Maximum atomic spin moments for crystals that contain arsenic

The table gives maximum atomic spin moments for 9 crystals that contain arsenic, calculated with PBE in CP2K 2026.2. The structures used here were relaxed in advance at the PBEsol level. Mean atomic mass is not a calculated result. It follows from the formula.

| crystal | mean atomic mass (u) | max. spin moment of an atom (μB) |
|---|---|---|
| Na6Mn2AsPC2O14 (Pm) | 23.1 | 4.9 |
| Cs4MnAs2Cl12 (R-3m) | 61.1 | 4.7 |
| Mn2Cu2SbAs (P4mm) | 72.3 | 4.0 |
| MnCuAs (Pmm2) | 64.5 | 3.8 |
| Mn2AlAs3 (P-6m2) | 60.3 | 3.4 |
| BaNbMnAs2 (I-4m2) | 87.0 | 3.2 |
| FeAs (Pnma) | 65.4 | 1.2 |
| CdCoAs (P4/nmm) | 82.1 | 0.7 |
| CeCrAsS (P4/nmm) | 74.8 | 0.0 |

Crystals with a higher mean atomic mass mostly have a smaller maximum atomic spin moment. One exception: Mn2Cu2SbAs has a higher mean atomic mass than Mn2AlAs3, 72.3 u against 60.3 u, but a larger maximum atomic spin moment, 4.0 μB against 3.4 μB.